We calculated electron affinity and ionisation energy for 7 sheets that contain selenium. The runs used PBE0@PBE in GPAW. Results are in the table. All geometries come from a prior relaxation with rev-vdW-DF2.

```
crystal,form,electron affinity (eV),ionisation energy (eV)
PbSe,4 layers,3.1,5.1
GeSe,4 layers,3.2,5.2
Ge2SeS,3 layers,3.1,5.2
GeSnSe2,2 layers,3.6,5.3
WSe2,4 layers,3.2,5.4
Sb2Se3,single layer,3.9,5.9
PtSn3Se8,2 layers,4.5,6.7
```

Sorting by ionisation energy roughly sorts by electron affinity too. A higher ionisation energy mostly means a larger electron affinity. WSe2 and GeSnSe2 go against this. WSe2 has the higher ionisation energy (5.4 eV against 5.3 eV), yet its electron affinity is smaller: 3.2 eV against 3.6 eV. The 3 crystals that contain germanium have a mean ionisation energy of 5.2 eV. The others average 5.8 eV. PtSn3Se8 has the highest ionisation energy in the table, at 6.7 eV. PbSe has the lowest, at 5.1 eV.